## Films with (110) faces that contain cobalt, calculated maximum atomic spin moment, density of states near the Fermi level and work function

For 10 films with (110) faces that contain cobalt we have calculated the maximum atomic spin moment, density of states near the Fermi level and work function with PBE, and the runs were done in SIESTA 5.4.2. The results are tabulated below. The geometries used here come from an earlier relaxation with PBEsol.

| crystal | crystal structure | film | max. spin moment of an atom (μB) | DOS within 0.2 eV of the Fermi level (states/eV per atom) | work function (eV) |
|---|---|---|---|---|---|
| FeCo(110) | CsCl type | 8.0 Å | 2.9 | 0.62 | 4.7 |
| CoNiSi2(110) | Pmm2 | 6.5 Å | 0.0 | 0.62 | 4.7 |
| FeCoB(110) | Fmmm | 5.3 Å | 2.9 | 0.84 | 4.2 |
| Fe2CoPt(110) | Pmmm | 8.5 Å | 3.0 | 0.85 | 4.7 |
| Ta2CoMo(110) | Heusler | 8.8 Å | 0.8 | 0.85 | 4.3 |
| Fe2CoPd(110) | P4/mmm | 3.8 Å | 3.0 | 0.86 | 4.4 |
| AlFe2Co(110) | P4/mmm | 7.7 Å | 2.5 | 1.00 | 4.4 |
| CoNiCu(110) | I4mm | 7.0 Å | 1.9 | 1.06 | 4.5 |
| CoNiRu2(110) | Pmmm | 8.4 Å | 1.3 | 1.37 | 4.9 |
| Co3IrRu(110) | I4mm | 7.4 Å | 1.8 | 1.40 | 4.7 |

Splitting the table, the 5 crystals that contain iron average 2.9 μB in maximum atomic spin moment, and the rest average 1.2 μB. As far as this table goes, knowing the work function of a crystal tells one little about its maximum atomic spin moment.